Values of band gap, Young's modulus and transverse speed of sound for 10 crystals that contain tin follow. They were calculated with PBEsol in VASP.

```
crystal    structure  band gap (eV)  Young's modulus (GPa)  transverse speed of sound (km/s)
SnPb3Se4        Cmmm           0.00                  76.35                              1.96
Sc6InSnC2      Fm-3m           0.00                 208.11                              4.28
NaSnSb        P6_3mc           0.00                  31.97                              1.63
CdSnTeSe        Pmm2           0.00                  51.26                              1.75
SnPb3S4         Cmmm           0.00                  82.51                              2.13
ZnSn3S4        Pm-3m           0.00                  74.49                              2.33
SnC7           P-43m           1.32                 497.69                              6.24
Li2SnO3       Cmc2_1           2.08                  70.36                              2.54
Si2SnN4       P2_1/m           2.19                 178.74                              3.87
Si2GeSnO8       Immm           2.45                 354.38                              5.01
```

The highest transverse speed of sound belongs to SnC7, at 6.24 km/s. The lowest transverse speed of sound belongs to NaSnSb, at 1.63 km/s. A higher transverse speed of sound tends to go with a higher Young's modulus, with some exceptions. Compared with SnPb3Se4, Li2SnO3 has the higher transverse speed of sound (2.54 km/s against 1.96 km/s), yet its Young's modulus of 70.36 GPa is lower than the 76.35 GPa of SnPb3Se4.

As is usual for PBEsol, the calculated band gaps fall short of measured ones.